## Crystals of space group Pmc2_1: calculated band gap and mean nearest-neighbour distance

This table collects calculated band gap and mean nearest-neighbour distance for 10 crystals of space group Pmc2_1, obtained with rev-vdW-DF2 in VASP.

```
crystal  band gap (eV)  mean nearest-neighbour distance (Å)
WO2F2              2.1                                 1.82
TiWO5              1.2                                 1.80
ZrWO5              1.0                                 1.87
HfWO5              0.9                                 1.86
Ge2TeS             0.7                                 2.53
Mo2Te3S            0.6                                 2.57
NiPdSi2            0.0                                 2.34
GeSnTe2            0.0                                 2.84
NiPtSi2            0.0                                 2.33
Sn2AsI             0.0                                 2.82
```

The band gap tends to fall as the mean nearest-neighbour distance rises across the table. An exception appears when Mo2Te3S is compared with NiPtSi2. With a mean nearest-neighbour distance of 2.57 Å against 2.33 Å, Mo2Te3S has the larger mean nearest-neighbour distance, while its band gap (0.6 eV) is larger than that of NiPtSi2 (0.0 eV). The mean band gap is 1.3 eV for the 4 crystals that contain oxygen and 0.2 eV for the others.